**Crystals that contain sulfur: band gaps**

The following table covers 8 crystals that contain sulfur. The band gaps given there were calculated in Quantum ESPRESSO with AM05. All structures had first been relaxed with r2SCAN, and the calculations were made on those. I should add that the mean atomic mass comes from the formula, not from the calculations.

```
crystal     structure  band gap (eV)  mean atomic mass (u)
Sc2CdS4           I-4           2.35                 47.22
LiCdAgSiS4        I-4           1.68                 47.94
K2SnBiAsS6         P3           1.12                 61.20
Cd5HgS6          P3m1           0.64                 79.58
CdAgAuSiS4        I-4           0.55                 71.70
Hg3Se2S         P-3m1           0.00                131.96
In4Se3S         Pm-3m           0.00                 91.03
In2SeS         P4/mmm           0.00                 85.17
```

There is a general tendency for the band gap to be smaller where the mean atomic mass is higher. For Cd5HgS6 and CdAgAuSiS4 the tendency is reversed. The mean atomic mass is 79.58 u for Cd5HgS6 and 71.70 u for CdAgAuSiS4, while the band gap is 0.64 eV and 0.55 eV, so that the band gap of Cd5HgS6 is larger despite its higher mean atomic mass. Taking separately the 3 crystals that contain selenium, I find a mean band gap of 0.00 eV, compared with 1.27 eV for the other crystals.

The calculations do not establish that all of these crystals can be made. Some of them have so far been described only on paper.